The values below are minimum direct gaps of 8 crystals that contain germanium, computed with BLYP as implemented in VASP. The crystal structures were relaxed beforehand with a different method, PBE. Unlike the other columns, the mean atomic mass comes directly from the formula, not from the calculations.

| crystal | structure | mean atomic mass (u) | minimum direct gap (eV) |
|---|---|---|---|
| GeO2 | I-4m2 | 34.9 | 3.39 |
| Hf4SiGeSn2O16 | Pmmm | 54.5 | 1.95 |
| HfGeO4 | Cmmm | 52.5 | 1.54 |
| SiGeN2O | Cm | 28.9 | 3.33 |
| Ge3N4 | P31c | 39.1 | 2.06 |
| Si3Ge3N8 | P-6 | 29.6 | 3.08 |
| HfTi2GeO8 | P422 | 39.6 | 0.50 |
| Si2Ge | C2/c | 42.9 | 0.57 |

Where the mean atomic mass is higher, the minimum direct gap is usually smaller. Against this tendency, Hf4SiGeSn2O16 combines a higher mean atomic mass than HfTi2GeO8 (54.5 u against 39.6 u) with a minimum direct gap that is larger (1.95 eV against 0.50 eV). The minimum direct gap ranges from 0.50 eV for HfTi2GeO8 to 3.39 eV for GeO2.

Some of these crystals exist only on paper, and calculations of this kind do not establish whether all of them can be made.